# Computed ionisation energy, band gap and electron affinity for sheets that contain sulfur

The table that follows reports the ionisation energy, band gap and electron affinity of 16 sheets that contain sulfur, each calculated with LAK in VASP. Before these calculations, the structures had been relaxed with PBE+D3(BJ).

```
crystal	form	ionisation energy (eV)	band gap (eV)	electron affinity (eV)
MoS2	turned 180°, S over S	5.893	1.7	4.2
In2SeS	2 layers	5.874	2.2	3.6
HfSeS	2 layers	6.111	1.2	4.9
InS	single layer	6.795	2.6	4.2
HfS2	single layer	6.824	1.8	5.0
HfS3	2 layers	6.353	1.7	4.7
WMoS4	single layer	6.041	2.0	4.1
SnS2	single layer	7.239	2.3	5.0
WS2	single layer	5.888	2.1	3.8
PtS2	single layer	6.756	2.2	4.5
TiSn4S10	single layer	6.952	1.2	5.7
Mo2Se3S	2 layers	5.594	1.4	4.2
Sb4Se5S	2 layers	5.207	1.3	4.0
ZrHfSe2S2	2 layers	6.144	1.0	5.1
GeSeS	2 layers	6.149	0.4	5.8
ZrHf2S6	single layer	6.834	1.7	5.1
```

The values of the electron affinity span from 3.6 eV, found for In2SeS, to 5.8 eV, found for GeSeS. As a rule, though not without exceptions, a higher ionisation energy goes along with a larger electron affinity in this set. An exception is SnS2: its ionisation energy is higher than that of GeSeS (7.239 eV against 6.149 eV), yet its electron affinity is smaller (5.0 eV against 5.8 eV). InS and ZrHf2S6 have nearly the same ionisation energy (6.795 eV and 6.834 eV), but their electron affinity differs clearly, at 4.2 eV and 5.1 eV.